**Volume per atom, shear modulus and bulk modulus of crystals of four elements**

Ran 9 crystals of four elements in MACE with MACE-MPA-0. The table lists the resulting volume per atom, shear modulus and bulk modulus.

| crystal | structure | volume per atom (Å³) | shear modulus (GPa) | bulk modulus (GPa) |
|---|---|---|---|---|
| Zr2HfVN4 | Cmmm | 11.397 | 118 | 223.9 |
| Hf8BN3O4 | R-3m | 12.035 | 89 | 214.3 |
| CrFeNi3Pt3 | P-4m2 | 13.286 | 92 | 213.0 |
| Ti2Nb2CoRu3 | Fmmm | 15.011 | 48 | 202.9 |
| ZrHfCo4Ge4 | Cmmm | 14.616 | 68 | 173.8 |
| TiAl2CoNi2 | Amm2 | 12.432 | 54 | 158.2 |
| ZnCdGe4O10 | Amm2 | 11.808 | 51 | 136.3 |
| LiCuBi2S6 | R3 | 21.721 | 13 | 57.2 |
| MnZnCd2S4 | Cm | 23.605 | 18 | 54.2 |

MnZnCd2S4 has the largest volume per atom in the table, 23.605 Å³. Zr2HfVN4 has the smallest, 11.397 Å³. As shear modulus goes up, volume per atom mostly goes down. A few rows do not fit. Not all pairs follow. For CrFeNi3Pt3, shear modulus is 92 GPa and volume per atom is 13.286 Å³. For ZnCdGe4O10, shear modulus is 51 GPa and volume per atom is 11.808 Å³. So the higher shear modulus comes with the larger volume per atom here.